## Single layers: ionisation energy, electron affinity and minimum direct gap

Table contents: ionisation energy, electron affinity and minimum direct gap of 10 single layers, from SCAN calculations performed with VASP. Structural relaxation was performed with PBE before the property calculations.

```
crystal     ionisation energy (eV)  electron affinity (eV)  minimum direct gap (eV)
BiCl3                        8.158                     4.6                    3.621
MgHgCl4                      8.019                     5.1                    2.923
BiBr3                        7.625                     4.4                    3.325
Bi2S3                        6.679                     5.4                    1.646
PtSnS4                       6.452                     4.9                    2.067
ZrHf2Se3S3                   6.126                     5.1                    1.153
WMoS4                        6.059                     4.3                    1.802
PtSnSe4                      5.798                     4.7                    1.536
Sb2Te3                       5.067                     4.3                    0.824
WMoTe4                       4.889                     3.7                    1.166
```

Among the listed crystals, minimum direct gap is largest for BiCl3 (3.621 eV) and smallest for Sb2Te3 (0.824 eV). Crystals with a higher ionisation energy tend to have a larger minimum direct gap. ZrHf2Se3S3 deviates from this trend: its ionisation energy (6.126 eV) exceeds that of PtSnSe4 (5.798 eV), yet its minimum direct gap (1.153 eV) is smaller than that of PtSnSe4 (1.536 eV).